Effective hole mass and lattice parameter a in crystals of space group P31m

The table lists the effective hole mass and lattice parameter a of 12 crystals of space group P31m, all calculated with PBE in CP2K.

```
crystal     hole mass (mₑ)  a (Å)
GaIn5P6                0.1   7.21
Al6SbAs3P2             0.3   7.02
Al3Ga2InP6             0.3   6.82
B6Sb3AsP2              0.3   6.07
SiGe2Pb3C6             0.2   6.07
Si2GePb3C6             0.3   6.01
AlGa2In3N6             0.2   5.87
Al2GaIn3N6             0.3   5.83
Si5SnC6                0.7   5.49
TiSi5C6                1.6   5.46
Si5GeC6                0.7   5.40
B6AsP2N3               0.4   5.08
```

Crystals with a larger lattice parameter a mostly have a smaller effective hole mass. The tendency fails for Al6SbAs3P2 against AlGa2In3N6: the lattice parameter a of Al6SbAs3P2 is larger (7.02 Å versus 5.87 Å), and still its effective hole mass is larger (0.3 mₑ versus 0.2 mₑ). The mean lattice parameter a comes to 6.44 Å for the 5 crystals that contain phosphorus, against 5.73 Å for the rest.